We calculate the volume per atom, linear thermal expansion coefficient at 300 K and heat capacity at 300 K of 9 crystals of space group P6_3/mmc with PBEsol in VASP, and the following table reports the results.

| crystal | volume per atom (Å³) | linear thermal expansion at 300 K (×10⁻⁶/K) | isobaric heat capacity at 300 K (J/(K·mol of atoms)) |
|---|---|---|---|
| BaNa2 | 43.60 | 37 | 26.02 |
| SrMg2 | 30.45 | 22 | 25.16 |
| BaAgSb | 30.32 | 14 | 24.90 |
| BaAuSb | 29.99 | 14 | 25.00 |
| SrLiP | 21.57 | 14 | 22.63 |
| ScOs2 | 16.28 | 6 | 24.63 |
| TaBeSi | 12.60 | 8 | 19.81 |
| AlInO3 | 10.93 | 5 | 18.34 |
| NaNbO2 | 10.82 | 9 | 19.45 |

Crystals with a larger linear thermal expansion coefficient at 300 K mostly have a larger volume per atom as well. One exception concerns NaNbO2 and ScOs2: NaNbO2 has the larger linear thermal expansion coefficient at 300 K, 9 ×10⁻⁶/K compared with 6 ×10⁻⁶/K, but its volume per atom, 10.82 Å³, is smaller than the 16.28 Å³ of ScOs2. Among these crystals, BaNa2 has the largest linear thermal expansion coefficient at 300 K, 37 ×10⁻⁶/K, and AlInO3 the smallest, 5 ×10⁻⁶/K.